## Table of distance to the site's neighbours and substitution energy for point defects in crystals that contain nickel

Listed below are 8 point defects in crystals that contain nickel. For each, the distance to the site's neighbours and substitution energy were calculated with SevenNet-l3i5, using SevenNet.

| crystal | crystal structure | defect | mean distance to neighbours (Å) | substitution energy (eV) |
|---|---|---|---|---|
| NiPdGe | P4/nmm | Si-doped, cell of 24 atoms | 2.4552 | −0.64 |
| MgGa3Ni4 | R-3m | Al-doped, cell of 32 atoms | 2.5019 | −0.57 |
| Co3NiSi8 | Pmmm | Fe-doped, cell of 24 atoms | 2.3234 | −0.02 |
| AlNi | R-3m | Co-doped, cell of 32 atoms | 2.6112 | 0.30 |
| Ti3Ni13 | P-6m2 | Co-doped, cell of 48 atoms | 2.5188 | 0.30 |
| CoNi4Ru3 | P2/m | Rh-doped, cell of 32 atoms | 2.6237 | 0.37 |
| Fe3NiPdPt | Amm2 | Co-doped, cell of 36 atoms | 2.6420 | 0.59 |
| Al2Ni12BiSb | Fmm2 | Zn-doped, cell of 32 atoms | 2.5786 | 1.14 |

Crystals with a higher substitution energy mostly have a larger distance to the site's neighbours as well. This is a tendency, and exceptions occur. Against the trend, the distance to the site's neighbours of Zn-doped Al2Ni12BiSb is smaller than that of Rh-doped CoNi4Ru3, at 2.5786 Å against 2.6237 Å. This holds although the substitution energy of Zn-doped Al2Ni12BiSb is higher, at 1.14 eV against 0.37 eV. The largest value of the substitution energy is 1.14 eV, for Zn-doped Al2Ni12BiSb. The smallest is −0.64 eV, for Si-doped NiPdGe. All defects are neutral. Their energies refer to atoms exchanged with the pure elements.